## Computed surface energy and mean nearest-neighbour distance for a set of films with (001) faces that contain indium

This table gives calculated surface energy and mean nearest-neighbour distance for 9 films with (001) faces that contain indium. The method is SevenNet-0, and the program is SevenNet 0.13.0.

```
crystal         crystal structure    film  surface energy (J/m²)  mean nearest-neighbour distance (Å)
AlInO3(001)                  C2/m  11.7 Å                  1.313                                 1.85
TaInO4(001)                  P2/c  10.3 Å                  1.130                                 1.96
LaInO3(001)                  Pnma   8.7 Å                  0.970                                 2.19
In2O3(001)                   C2/m  19.8 Å                  0.698                                 2.14
In2Ni3Bi2(001)               C2/m  10.2 Å                  0.560                                 2.58
InN(001)                rock salt   7.0 Å                  0.478                                 2.34
In(001)                       bcc   9.5 Å                  0.289                                 3.25
InTe(001)               rock salt  12.6 Å                  0.086                                 3.01
TaInSe2S2(001)             P2_1/c   6.3 Å                  0.012                                 2.40
```

As a rule, though not without exceptions, a higher surface energy goes with a smaller mean nearest-neighbour distance in this table. Compare In(001) with TaInSe2S2(001): a higher surface energy for In(001) (0.289 J/m² against 0.012 J/m²) comes with a larger mean nearest-neighbour distance (3.25 Å against 2.40 Å). The 4 crystals that contain oxygen have a mean surface energy of 1.028 J/m², the others one of 0.285 J/m².